Below are 9 crystals that contain tellurium with their density and volume per atom. The values were calculated with CHGNet 0.3.0, using the chgnet package.

| crystal | density (g/cm³) | volume per atom (Å³) |
|---|---|---|
| GeTe (zinc blende) | 4.55 | 36.56 |
| MgCdTe2 (P3m1) | 4.62 | 35.25 |
| MgCdTe2 (R3m) | 4.62 | 35.19 |
| Al2CdTe4 (I-4) | 4.66 | 34.45 |
| Ge2Sb2Te5 (Cm) | 6.05 | 31.31 |
| CdHgTeS (R3m) | 6.32 | 31.04 |
| Zn3CdTe4 (P3m1) | 5.48 | 31.04 |
| Rh3Te4 (C2/m) | 8.60 | 22.60 |
| BeTe (zinc blende) | 5.04 | 22.52 |

Rh3Te4 has the highest density in the table (8.60 g/cm³). The lowest density belongs to GeTe (4.55 g/cm³). On the whole, the density is lower where the volume per atom is larger.

CdHgTeS and BeTe go against this. The volume per atom of CdHgTeS is larger (31.04 Å³ against 22.52 Å³), but its density is higher (6.32 g/cm³ against 5.04 g/cm³). Although CdHgTeS has the larger volume per atom, it is denser than BeTe, because its mean atomic mass is higher: 118.16 u against 68.31 u. Density is mean atomic mass over volume per atom, so the heavier atoms outweigh the extra room.